## Crystals that contain hafnium and their calculated minimum direct gap, mean nearest-neighbour distance, effective hole mass and density

The following table covers 11 crystals that contain hafnium. Their minimum direct gap, mean nearest-neighbour distance, effective hole mass and density are not measured values but results of PBEsol calculations that I carried out with VASP. These calculations say nothing about whether every crystal listed can be made, and some exist only on paper.

| crystal | structure | minimum direct gap (eV) | mean nearest-neighbour distance (Å) | hole mass (mₑ) | density (g/cm³) |
|---|---|---|---|---|---|
| HfPbN2 | P4/nmm | 0.61 | 2.11 | 0.23 | 10.89 |
| HfC5N8 | I-4 | 1.46 | 1.39 | 2.98 | 4.66 |
| HfSiO4 | R-3m | 1.68 | 1.96 | 0.92 | 8.13 |
| Zr2HfSiO8 | P2/m | 2.52 | 1.95 | 2.02 | 6.26 |
| Zr2HfTiO8 | Cmm2 | 2.63 | 2.02 | 2.08 | 6.18 |
| MgHfAl2O6 | I-42m | 2.99 | 1.91 | 1.07 | 6.28 |
| MgHfZnSnO6 | R3 | 3.16 | 2.01 | 2.60 | 7.09 |
| Hf3N2O3 | Cmcm | 3.39 | 2.08 | 0.91 | 9.28 |
| ZrHf2SiO8 | Amm2 | 3.54 | 1.91 | 2.60 | 7.89 |
| Zr3HfO8 | R-3m | 3.71 | 2.18 | 0.71 | 7.46 |
| Y2Hf2O7 | C2/m | 4.48 | 2.01 | 1.63 | 6.14 |

Where one crystal has a larger effective hole mass than another, its density is in most cases lower. The tendency does not hold for MgHfZnSnO6 and Y2Hf2O7. The effective hole mass is 2.60 mₑ for MgHfZnSnO6 and 1.63 mₑ for Y2Hf2O7, so it is larger for MgHfZnSnO6, whereas the density of MgHfZnSnO6 (7.09 g/cm³) is higher than that of Y2Hf2O7 (6.14 g/cm³). Of the crystals in the table, HfPbN2 has the highest density (10.89 g/cm³) and HfC5N8 the lowest (4.66 g/cm³).